**Calculated density of states near the Fermi level and maximum shift of a host atom of point defects in crystals that contain nickel**

Using LDA as implemented in VASP, the density of states near the Fermi level and maximum shift of a host atom were calculated for 15 point defects in crystals that contain nickel. The results are shown below.

```
crystal      crystal structure                                                defect  DOS within 0.4 eV of the Fermi level (states/eV per atom)  max. shift of a host atom (Å)
TiNiSi2                 P4/mmm                   Si-on-Ti antisite, cell of 32 atoms                                                       0.49                          0.227
Ni                         fcc                     Ni interstitial, cell of 28 atoms                                                       1.52                          0.322
LuNi2B2C                I4/mmm                           C vacancy, cell of 29 atoms                                                       0.39                          0.071
Zr2Ni                   I4/mcm                          Ni vacancy, cell of 23 atoms                                                       1.07                          0.076
Al3NiPd                   P3m1                     Al interstitial, cell of 31 atoms                                                       0.23                          0.437
Al5Ni2Cu2Pt               P3m1                     Ni interstitial, cell of 31 atoms                                                       0.33                          0.560
La2NiSi3                 P-6m2                      H interstitial, cell of 25 atoms                                                       0.66                          0.090
CoNiSi4                   R-3m                   Co-on-Ni antisite, cell of 24 atoms                                                       0.22                          0.028
Co2NiSi6                 P-3m1  Si vacancy (next to 1 Co and 3 Ni), cell of 35 atoms                                                       0.31                          0.052
Ti2NiRuSi2                R-3m                     Ni interstitial, cell of 25 atoms                                                       0.65                          2.817
In3Ni2                   P-3m1                   In-on-Ni antisite, cell of 30 atoms                                                       0.27                          0.238
Co3NiSi8                  Cmmm     Ni-on-Co antisite (site 1 of 2), cell of 24 atoms                                                       0.22                          0.026
TiNi5                    F-43m                   Ni-on-Ti antisite, cell of 24 atoms                                                       1.27                          0.008
NiPtSi2                   P4mm                          Ni vacancy, cell of 31 atoms                                                       0.28                          0.129
NiRu                      R-3m                   Ni-on-Ru antisite, cell of 32 atoms                                                       1.39                          0.037
```

In this table, the maximum shift of a host atom and the density of states near the Fermi level show no clear relation. Of the crystals in the table, 3 contain titanium. Their mean maximum shift of a host atom is 1.017 Å, compared with 0.172 Å for all the others. In this set, no crystal has a maximum shift of a host atom above that of the Ni interstitial in Ti2NiRuSi2 (2.817 Å), and none has one below that of the Ni-on-Ti antisite in TiNi5 (0.008 Å).